For 15 crystals that contain gallium, heat capacity at 300 K and longitudinal speed of sound were calculated with UPET at the PET-OMAD-S level, and the results are collected below.

```
crystal	isobaric heat capacity at 300 K (J/(K·mol of atoms))	longitudinal speed of sound (km/s)
GaAlSb2 (P3m1)	23.37	4.1
Ca3Ga3GeSn2H3 (R3)	20.57	4.2
Ga3AsP2 (P3m1)	22.50	5.3
GaIn3As4 (P-4m2)	23.86	4.0
AlGaRu2 (Heusler)	23.29	5.9
Al3GaO6 (R3)	17.00	9.4
Ga2CoRu (P4/mmm)	23.83	5.6
Ga3P2N (P3m1)	21.30	5.9
GaInN2 (Cm)	18.96	6.1
Ga3AsP2 (I-4m2)	22.51	5.3
Ga4Sb3P (P-43m)	23.55	4.2
ZnAlGaSe4 (I-4)	23.39	4.0
AlGa2P3 (P3m1)	21.58	6.2
Ga2PN (P-4m2)	20.64	6.3
AlGa2N3 (I-4m2)	17.14	7.9
```

Where the heat capacity at 300 K is higher, the longitudinal speed of sound is usually lower. For AlGaRu2 and Ca3Ga3GeSn2H3, things go the other way: AlGaRu2 leads in heat capacity at 300 K with 23.29 J/(K·mol of atoms) against 20.57 J/(K·mol of atoms), but its longitudinal speed of sound is higher, at 5.9 km/s compared with 4.2 km/s.

Another exception concerns Ga2CoRu and GaAlSb2. With 23.83 J/(K·mol of atoms) against 23.37 J/(K·mol of atoms), Ga2CoRu has the higher heat capacity at 300 K of the two, but its longitudinal speed of sound (5.6 km/s) is higher than that of GaAlSb2 (4.1 km/s). At 23.86 J/(K·mol of atoms), the heat capacity at 300 K of GaIn3As4 is the highest in the set, while Al3GaO6 comes lowest with 17.00 J/(K·mol of atoms). Averaged over the 4 crystals that contain nitrogen, the heat capacity at 300 K is 19.51 J/(K·mol of atoms), compared with 22.31 J/(K·mol of atoms) for all others.